### Table of densities of states near the Fermi level for crystals that contain manganese

Below are 12 crystals that contain manganese with their densities of states near the Fermi level. The values come from RPBE calculations run in GPAW. The structures were relaxed with a different method, PBEsol, before these calculations. The mean atomic mass is taken from the formula of each crystal. It is not a result of the calculations.

| crystal | mean atomic mass (u) | DOS within 0.2 eV of the Fermi level (states/eV per atom) |
|---|---|---|
| Mn3Rh3Sn2 (P4mm) | 88.9 | 0.98 |
| Mn3In2Ru3C2 (P4mm) | 72.2 | 0.59 |
| MnRu2Si (Heusler) | 71.3 | 0.57 |
| Mn2Co3Pd (P3m1) | 65.5 | 1.20 |
| Mn3Ge (Pm-3n) | 59.4 | 1.38 |
| Mn3SnC (Pm-3m) | 59.1 | 0.72 |
| Cs2MnAgF6 (Fm-3m) | 54.3 | 0.25 |
| MnCu2SnS4 (I-42m) | 53.6 | 0.13 |
| Rb2MnAgF6 (Fm-3m) | 44.8 | 0.22 |
| MnCoB2 (Pmn2_1) | 33.9 | 0.50 |
| MnO2 (P4_2/mnm) | 29.0 | 0.16 |
| MnCoB4 (Pmm2) | 26.2 | 0.26 |

There is a broad trend in the table. A higher density of states near the Fermi level tends to go with a higher mean atomic mass, though not in every case. MnCoB4 and MnCu2SnS4 go against this. Although MnCoB4 has the higher density of states near the Fermi level of the two (0.26 states/eV per atom and 0.13 states/eV per atom), its mean atomic mass of 26.2 u is lower than the 53.6 u of MnCu2SnS4. Mn3Ge has the highest density of states near the Fermi level in the table, 1.38 states/eV per atom. The lowest density of states near the Fermi level belongs to MnCu2SnS4, at 0.13 states/eV per atom.